Computed transverse speed of sound and elastic constant C44 for crystals of three elements

The table below lists the transverse speed of sound and elastic constant C44 of 12 crystals of three elements, all calculated with MACE-MPA-0+D3(BJ) in MACE.

<table>
<tr><th>crystal</th><th>structure</th><th>transverse speed of sound (km/s)</th><th>C44 (GPa)</th></tr>
<tr><td>Sc3In2N5</td><td>R-3m</td><td>4.38</td><td>102</td></tr>
<tr><td>ZrSiSe</td><td>P4/nmm</td><td>4.02</td><td>100</td></tr>
<tr><td>Al2PN</td><td>P3m1</td><td>4.02</td><td>39</td></tr>
<tr><td>Al4AsP3</td><td>P-43m</td><td>3.91</td><td>60</td></tr>
<tr><td>GaInO3</td><td>R-3</td><td>3.31</td><td>70</td></tr>
<tr><td>ZrGeO4</td><td>I-4m2</td><td>3.29</td><td>45</td></tr>
<tr><td>CaMg2As2</td><td>P-3m1</td><td>3.29</td><td>43</td></tr>
<tr><td>AlGaS3</td><td>R32</td><td>3.17</td><td>28</td></tr>
<tr><td>YAlS3</td><td>R32</td><td>3.14</td><td>38</td></tr>
<tr><td>CaPbO3</td><td>R-3</td><td>2.61</td><td>48</td></tr>
<tr><td>LaYS3</td><td>P3m1</td><td>2.00</td><td>40</td></tr>
<tr><td>ZnHg4Te5</td><td>I-4m2</td><td>1.36</td><td>21</td></tr>
</table>

The transverse speed of sound and the elastic constant C44 go roughly hand in hand: a higher transverse speed of sound usually comes with a higher elastic constant C44. Al2PN and CaPbO3 show that the rule can fail. The transverse speed of sound is higher for Al2PN (4.02 km/s) than for CaPbO3 (2.61 km/s), whereas the elastic constant C44 is lower for Al2PN (39 GPa) than for CaPbO3 (48 GPa). Of the crystals listed, Sc3In2N5 has the highest transverse speed of sound, 4.38 km/s, and ZnHg4Te5 the lowest, 1.36 km/s.